# The density, formation energy, lattice parameter b and lattice parameter a of crystals of space group I2_12_12_1 that contain phosphorus

Using UPET and PET-OMat-S, we obtained the density, formation energy, lattice parameter b and lattice parameter a of 15 crystals of space group I2_12_12_1 that contain phosphorus, listed in the table that follows.

| crystal | density (g/cm³) | formation energy (eV/atom) | b (Å) | a (Å) |
|---|---|---|---|---|
| Al3InAs2P2 | 3.61 | -0.4606 | 5.72 | 5.724 |
| AlBPN | 3.00 | -0.4492 | 4.69 | 4.170 |
| AlGa3As2P2 | 4.18 | -0.4115 | 5.62 | 5.624 |
| AlIn3P4 | 4.14 | -0.3265 | 5.84 | 5.835 |
| MgSnAsP | 3.82 | -0.3129 | 6.08 | 6.002 |
| MgGeAsP | 3.51 | -0.2851 | 5.94 | 5.855 |
| GaBP2 | 3.76 | -0.2535 | 5.13 | 5.019 |
| AlGa3Sb2P2 | 4.46 | -0.2386 | 5.86 | 5.857 |
| In4As3P | 5.15 | -0.2300 | 6.14 | 6.132 |
| InCuPI | 5.03 | -0.1920 | 6.11 | 5.815 |
| MgSnSbP | 4.07 | -0.1901 | 6.34 | 6.127 |
| ZnGeAsP | 4.61 | -0.1820 | 5.65 | 5.592 |
| MgPbAsP | 4.90 | -0.1194 | 6.16 | 6.039 |
| CdSnAsP | 5.03 | -0.1123 | 6.14 | 6.059 |
| GaBSbP | 5.01 | 0.0643 | 5.32 | 5.318 |

The lattice parameter b is largest for MgSnSbP (6.34 Å) and smallest for AlBPN (4.69 Å). As a rule, though not a strict one, the lattice parameter b increases along with the lattice parameter a. One exception is given by AlGa3Sb2P2 and InCuPI: the lattice parameter a is larger for AlGa3Sb2P2 (5.857 Å) than for InCuPI (5.815 Å), while the lattice parameter b is smaller for AlGa3Sb2P2 (5.86 Å) than for InCuPI (6.11 Å). Averaged over the 3 crystals that contain boron, the lattice parameter b is 5.05 Å. For the remaining crystals it is 5.97 Å. For MgGeAsP 5.94 Å, MgSnAsP 6.08 Å, MgPbAsP 6.16 Å, which differ only in one element taken further down the same group, each step brings an increase in the lattice parameter b.